Calculated values of the volume per atom and net spin moment per atom are given below for 9 crystals that contain chromium. They were obtained with PBE, using VASP.

| crystal | structure | volume per atom (Å³) | net moment per atom (μB) |
|---|---|---|---|
| CrCuAsI | R3m | 22.9 | 0.8 |
| Mn2CrAs3 | Pm | 14.6 | 0.9 |
| Cr2MoO9 | Cmmm | 13.7 | 0.0 |
| CrCdF4 | I4/mcm | 13.4 | 0.7 |
| VCrS2O2 | Cmmm | 13.2 | 0.5 |
| CrNiPd2B2 | C222 | 11.8 | 0.2 |
| Zr4Cr2C3N3 | P4mm | 11.6 | 0.4 |
| LaCr4C4 | P4_2/n | 10.8 | 0.0 |
| CrReO4 | Immm | 10.5 | 0.0 |

As a rule, though not without exceptions, the crystals with the larger volumes per atom are also those with the larger net spin moments per atom. An exception is provided by Cr2MoO9 and Zr4Cr2C3N3. The volume per atom is larger for Cr2MoO9, at 13.7 Å³ compared with 11.6 Å³, yet the net spin moment per atom of Cr2MoO9 is smaller, at 0.0 μB compared with 0.4 μB. Compared with measurement, PBE usually yields slightly larger volumes and therefore slightly lower densities.